### A table of crystals with the fluorite structure: elastic constant C12, minimum optical phonon frequency and lattice parameter a

Using SevenNet-0 in SevenNet 0.13.0, we calculated the elastic constant C12, minimum optical phonon frequency and lattice parameter a of 7 crystals with the fluorite structure, and the results are collected in the table below. The mean atomic mass in the table is not a calculated result, but follows directly from each formula.

| crystal | C12 (GPa) | mean atomic mass (u) | min. optical phonon at Γ (cm⁻¹) | a (Å) |
|---|---|---|---|---|
| CoSi2 | 148 | 38 | 214.7 | 5.3630 |
| NiSi2 | 140 | 38 | 210.3 | 5.4374 |
| CaF2 | 40 | 26 | 203.5 | 5.5187 |
| CdF2 | 59 | 50 | 184.9 | 5.4832 |
| CoNi2 | 144 | 59 | 179.3 | 5.3830 |
| BaF2 | 45 | 58 | 167.9 | 6.2743 |
| RuSi2 | 159 | 52 | 161.7 | 5.6890 |

No crystal in the table has a minimum optical phonon frequency above that of CoSi2, which comes to 214.7 cm⁻¹, and none falls below that of RuSi2, at 161.7 cm⁻¹. On the whole, crystals with a higher minimum optical phonon frequency have a lower mean atomic mass, though the rule is not strict. The trend is not without exceptions. The minimum optical phonon frequency of CoNi2 is higher than that of RuSi2, 179.3 cm⁻¹ compared with 161.7 cm⁻¹, but the mean atomic mass of CoNi2 is higher: 59 u against 52 u.